The table covers 16 point defects in crystals that contain gallium. For each one it lists the maximum shift of a host atom, defect formation energy and outward shift of the neighbours, as calculated in GPAW with LDA.

```
crystal,crystal structure,defect,max. shift of a host atom (Å),defect formation energy (eV),mean outward shift of neighbours (Å)
Al2GaInS6,R3,"In-on-Al antisite (site 1 of 2), cell of 30 atoms",0.173,1.477,0.131
Al2GaAs3,P3m1,"As-on-Al antisite (site 2 of 2), cell of 24 atoms",0.121,2.263,0.117
GaAlAs2,P-4m2,"Ga-on-As antisite, cell of 32 atoms",0.119,2.626,0.007
Ga3InAs4,P-4m2,"Ga-on-As antisite (next to 2 Ga and 2 In), cell of 32 atoms",0.076,1.598,-0.009
Nb2GaC,P6_3/mmc,"Ga vacancy, cell of 31 atoms",0.078,2.914,-0.015
GaIn3As4,P-43m,"Ga-on-As antisite, cell of 32 atoms",0.062,1.836,-0.028
Hf3Ti2Ga3,P6_3/mcm,"Ti vacancy, cell of 31 atoms",0.128,3.016,-0.034
AlGa2InS6,R3,"S vacancy (site 2 of 2), cell of 29 atoms",1.016,2.458,-0.051
KGa3,I-4m2,"K vacancy (16-fold site), cell of 23 atoms",0.320,1.011,-0.072
GaInTe2,R-3m,"In vacancy, cell of 27 atoms",0.188,0.481,-0.074
Ga3Ru,P4_2/mnm,"Ru vacancy, cell of 31 atoms",0.126,3.152,-0.089
AlGaInAs3,Pmm2,"Ga-on-In antisite (site 2 of 2), cell of 24 atoms",0.129,-0.125,-0.123
ZnGa2Se2S2,Cmm2,"Se vacancy, cell of 27 atoms",0.541,2.430,-0.126
Al2GaP3,P3m1,"P vacancy (next to 4 Al), cell of 23 atoms",0.385,3.976,-0.173
Al3Ga4As7,Cm,"As vacancy (site 7 of 7), cell of 27 atoms",0.595,3.283,-0.262
GaBAsP,R3m,"B-on-As antisite, −1.2% biaxial strain in the (0001) plane, cell of 28 atoms",0.407,2.544,-0.306
```

As a rule, the crystals with a larger outward shift of the neighbours have a smaller maximum shift of a host atom, though the rule is not strict. The In-on-Al antisite in Al2GaInS6 and the Ga-on-As antisite in GaIn3As4 run against this: the In-on-Al antisite in Al2GaInS6 has the larger outward shift of the neighbours (0.131 Å against -0.028 Å), yet its maximum shift of a host atom is larger (0.173 Å against 0.062 Å). If we split the table, the 3 crystals that contain sulfur average 0.577 Å in maximum shift of a host atom, and the rest average 0.210 Å. The maximum shift of a host atom runs from 0.062 Å for the Ga-on-As antisite in GaIn3As4 up to 1.016 Å for the S vacancy in AlGa2InS6. The defect energies assume neutral defects and atoms exchanged with the pure elements.